The table below lists the calculated density of states near the Fermi level and defect formation energy of 9 point defects in crystals that contain titanium. All values were obtained with PBEsol in GPAW.

```
crystal	crystal structure	defect	DOS within 0.4 eV of the Fermi level (states/eV per atom)	defect formation energy (eV)
TiTaAlC	P-3m1	C vacancy (next to 6 Ti), cell of 31 atoms	0.42	3.059
TiRu	CsCl type	Ru vacancy, cell of 31 atoms	0.39	1.310
Ti2TaNbAl12	Pmmm	Ti vacancy, cell of 31 atoms	0.33	2.773
TiCo2	cubic Laves	Ti-on-Co antisite, cell of 24 atoms	1.34	1.283
Na2TiCuS4	P-6m2	Cu-on-S antisite (next to 3 Cu), cell of 32 atoms	0.48	3.016
TiAlCo2	P4/mmm	Co-on-Ti antisite, cell of 32 atoms	0.76	1.343
Zr3HfTi2N6	P-3m1	Zr vacancy (site 1 of 2), cell of 47 atoms	0.33	3.261
Ti2Si3Ge	C2	Si vacancy (next to 2 Ge, 3 Si and 5 Ti), cell of 35 atoms	0.46	2.459
Ti2TaNbSi8	Cm	Si vacancy (site 2 of 6), cell of 23 atoms	0.31	-0.019
```

The defect formation energy does not follow the density of states near the Fermi level in any evident way for this set of crystals. The defect energies are for neutral defects, with atoms exchanged with the pure elements.